## Comparing crystals of space group Pmn2_1 that contain oxygen by band gap and density

Using the unnamed code and PBEsol, we calculated the band gap and density for 15 crystals of space group Pmn2_1 that contain oxygen, and the table shows the results. Mean atomic masses need no calculations of this kind, since the formula fixes them.

```
crystal,band gap (eV),mean atomic mass (u),density (g/cm³)
ZrGeO4,1.97,38,5.695
TiCrO4,0.00,27,4.240
LuHO2,4.38,52,8.103
TiGeO4,1.65,31,5.162
CdSO4,3.27,35,4.703
TaRuO4,0.00,58,8.596
HfGeO4,2.07,53,7.969
TaNbO5,2.12,51,6.068
ScInO3,2.30,42,6.269
TaVO4,0.00,49,7.493
TiMnO4,0.93,28,4.380
CaMgO2,2.99,24,2.958
MgTa2O6,3.15,54,7.552
TaWO4,0.00,71,10.501
HfSiO4,2.88,45,7.402
```

Whatever the density, the band gap seems to go its own way in this table. Among the 3 crystals that contain titanium, the mean band gap is 0.86 eV. The remaining crystals average 2.09 eV.